# Values of mean nearest-neighbour distance, band gap and density in crystals of space group P6_3mc that contain nitrogen

The table lists the mean nearest-neighbour distance, band gap and density of 10 crystals of space group P6_3mc that contain nitrogen, calculated with r2SCAN in VASP 6.6.1.

| crystal | mean nearest-neighbour distance (Å) | band gap (eV) | density (g/cm³) |
|---|---|---|---|
| H4NF | 1.1432 | 6.6 | 1.02 |
| LiCSN | 1.4765 | 4.6 | 1.34 |
| AgCSN | 1.5432 | 2.6 | 3.05 |
| CuTeCN | 1.5699 | 1.6 | 3.88 |
| AuCSN | 1.5133 | 1.4 | 5.03 |
| Ga4SbN3 | 2.0696 | 0.0 | 6.13 |
| TiRuCN | 1.9892 | 0.0 | 6.81 |
| VRuCN | 1.9934 | 0.0 | 7.73 |
| AgSnN | 2.3475 | 0.0 | 8.10 |
| RuMoCN | 2.0530 | 0.0 | 8.93 |

Band gap and density mostly move in opposite directions in this set. The mean band gap is 0.0 eV for the 3 crystals that contain ruthenium and 2.4 eV for all others.